Band gap, electron affinity and ionisation energy for films with (11-20) faces

For each of 7 films with (11-20) faces, the table gives band gap, electron affinity and ionisation energy. These are PBE+D3(BJ) results obtained with VASP. All crystal structures come from a prior relaxation with PBEsol.

```
crystal           crystal structure   film  band gap (eV)  electron affinity (eV)  ionisation energy (eV)
Al4C3(11-20)                   R-3m  5.0 Å          0.265                   4.375                     4.6
GaInAs2(11-20)                  R3m  8.3 Å          1.036                   3.892                     4.9
GaAlSb2(11-20)                  R3m  4.3 Å          1.178                   3.760                     4.9
Hg2AsI(11-20)                   R3m  9.0 Å          1.371                   3.822                     5.2
LaAgO2(11-20)                  R-3m  5.7 Å          2.154                   1.655                     3.8
Mg2Zn3S5(11-20)                 R3m  7.7 Å          2.871                   3.298                     6.2
Zn3BeSeS3(11-20)               P3m1  3.7 Å          3.412                   2.921                     6.3
```

Band gap and electron affinity tend to move in opposite directions: where band gap is larger, electron affinity is mostly smaller. The tendency does not hold for Hg2AsI(11-20) and GaAlSb2(11-20). Although the band gap of Hg2AsI(11-20) (1.371 eV) is larger than that of GaAlSb2(11-20) (1.178 eV), its electron affinity (3.822 eV) is larger than that of GaAlSb2(11-20) (3.760 eV).